Listed here are 11 crystals of space group P-3m1 that contain carbon together with their density and formation energy. The values come from PBE calculations run in the unnamed plane-wave code. Unlike the other columns, the mean atomic mass is taken from the formula, not calculated.

\begin{tabular}{lrrr}
\hline
crystal & density (g/cm³) & mean atomic mass (u) & formation energy (eV/atom) \\
\hline
LiAgB2C2 & 5.01 & 27 & -0.011 \\
Rb2PtC2 & 4.76 & 78 & -0.133 \\
HfVWC3 & 11.70 & 75 & -0.419 \\
HfMoC2 & 10.37 & 75 & -0.123 \\
Cs2PtC2 & 5.36 & 97 & -0.142 \\
LiCuB2C2 & 4.05 & 19 & -0.076 \\
Ti4Al2CN & 4.14 & 34 & -0.960 \\
TaNbC & 11.24 & 95 & -0.603 \\
NbV2C3 & 6.54 & 38 & -0.497 \\
Zr2NbC3 & 6.95 & 52 & -0.838 \\
LiAuB2C2 & 6.01 & 42 & -0.006 \\
\hline
\end{tabular}

Of all entries, Ti4Al2CN shows the lowest formation energy, −0.960 eV/atom, while LiAuB2C2 shows the highest, −0.006 eV/atom. In this table, the formation energy and the density show no clear relation to each other.